The table lists the minimum direct gap and formation energy of 7 crystals that contain selenium, calculated with r2SCAN+D3(BJ)+SOC in the unnamed code. The mean atomic mass is not a calculated result. It follows from the chemical formula.

```
crystal      structure  mean atomic mass (u)  minimum direct gap (eV)  formation energy (eV/atom)
Hf2SeS3             Cm                  88.7                    1.111                     -1.8029
ScSiSe3          P-31m                  62.0                    1.395                     -1.2249
AlInCu2SeS3         P1                  55.5                    1.093                     -0.7913
Al4TeSeS2         P3m1                  47.3                    1.464                     -0.7789
Ga4TeSeS2         P3m1                  68.7                    0.548                     -0.6354
In4TeSeS2         P3m1                  91.2                    0.322                     -0.6264
AlTlCu2SeS3         P1                  66.7                    0.363                     -0.6263
```

Most crystals with a larger minimum direct gap show a lower formation energy. Al4TeSeS2 departs from the tendency relative to Hf2SeS3: a larger minimum direct gap (1.464 eV against 1.111 eV) with a higher formation energy (-0.7789 eV/atom against -1.8029 eV/atom). Series with one element exchanged down a group: Al4TeSeS2 -0.7789 eV/atom, Ga4TeSeS2 -0.6354 eV/atom, In4TeSeS2 -0.6264 eV/atom. The formation energy rises at each step. AlTlCu2SeS3 has the highest formation energy in the table, -0.6263 eV/atom, and Hf2SeS3 the lowest, -1.8029 eV/atom.